Density of states near the Fermi level and mean nearest-neighbour distance of films with (001) faces that contain tellurium

This table gives calculated values of the density of states near the Fermi level and mean nearest-neighbour distance for 7 films with (001) faces that contain tellurium. The calculations used PBE as implemented in the unnamed plane-wave code.

```
crystal,crystal structure,film,DOS within 0.2 eV of the Fermi level (states/eV per atom),mean nearest-neighbour distance (Å)
InCd2Te3(001),–,"9 Å, Cd at the surface",0.40,3.04
Ta4InTe4Se4(001),F-43m,16.8 Å,0.46,2.63
Ga2InTe3(001),–,"9 Å, Ga at the surface",0.53,2.91
MnSn2Te6(001),–,"8 Å, Sn at the surface",0.52,2.79
Ni3Te2(001),P2_1/m,15.2 Å,0.84,2.51
Fe2TeO6(001),P4_2/mnm,4.5 Å,0.32,1.88
Zn2InTe3(001),–,"9 Å, Zn at the surface",0.34,2.86
```

The mean nearest-neighbour distance ranges from 1.88 Å for Fe2TeO6(001) to 3.04 Å for InCd2Te3(001). There is no obvious connection here between the density of states near the Fermi level and the mean nearest-neighbour distance.